**Debye temperature, elastic constant C33 and minimum optical phonon frequency of crystals that contain calcium**

The 7 crystals that contain calcium in this table are compared by Debye temperature, elastic constant C33 and minimum optical phonon frequency. The calculations used LDA and were run in the unnamed code.

| crystal | elastic Debye temperature (K) | C33 (GPa) | min. optical phonon at Γ (cm⁻¹) |
|---|---|---|---|
| Ca2TiRuO6 (P4/mmm) | 658 | 442.59 | -201 |
| CaCoNiSn2 (I-4m2) | 208 | 135.55 | 56 |
| SrCaSn2O6 (P4/mmm) | 559 | 345.63 | -137 |
| CaZnO2 (P3m1) | 331 | 133.04 | 104 |
| CaSn2PbO6 (P4/mmm) | 492 | 335.25 | -142 |
| CaBiAsO6 (P312) | 424 | 120.27 | 100 |
| CaCoNiSi2 (I-4m2) | 497 | 200.65 | 199 |

- Ca2TiRuO6 has the highest Debye temperature in the table (658 K). The lowest Debye temperature is found for CaCoNiSn2 (208 K).
- Crystals with a higher elastic constant C33 tend to have a higher Debye temperature.
- Compare CaCoNiSn2 (elastic constant C33 135.55 GPa, Debye temperature 208 K) with CaBiAsO6 (elastic constant C33 120.27 GPa, Debye temperature 424 K). The elastic constant C33 is higher for CaCoNiSn2, but the Debye temperature is lower, contrary to the tendency.

Negative entries in the phonon table stand for imaginary frequencies, which indicate that the structure is unstable in the given form. A calculated result does not establish that a crystal can be made, and some of the crystals considered here exist only on paper.